Elastic constant C12 and elastic constant C13 computed for crystals of four elements

For 7 crystals of four elements, the table reports elastic constant C12 and elastic constant C13 as obtained from calculations with SevenNet-l3i5. These calculations were carried out in SevenNet. The column of mean atomic masses is derived from the formulas, not from the calculations.

| crystal | C12 (GPa) | C13 (GPa) | mean atomic mass (u) |
|---|---|---|---|
| TiTa2Nb5C4 (P3m1) | 116 | 147.1 | 76.9 |
| ScFeBi2O6 (R3) | 109 | 56.3 | 61.5 |
| Al2Cd4AuIr (R3m) | 106 | 45.0 | 111.6 |
| Ba3Hf2TaO9 (P4/mmm) | 91 | 89.2 | 72.9 |
| Cd4Te2SeS (P3m1) | 33 | 26.2 | 102.0 |
| Cd5Te2Se2S (R3m) | 31 | 26.6 | 100.7 |
| Ba2ZrVS6 (P-3m1) | 31 | 16.6 | 60.9 |

Crystals with a higher elastic constant C12 tend to have a higher elastic constant C13. ScFeBi2O6 runs against this tendency when compared with Ba3Hf2TaO9. Its elastic constant C12 is higher, with 109 GPa as opposed to 91 GPa. Its elastic constant C13, however, is lower, with 56.3 GPa as opposed to 89.2 GPa. Crystals that contain sulfur number 3 in this table. Their mean elastic constant C13 is 23.1 GPa, compared with 84.4 GPa for the others. At 147.1 GPa, the elastic constant C13 of TiTa2Nb5C4 is the highest in the set. At 16.6 GPa, that of Ba2ZrVS6 is the lowest.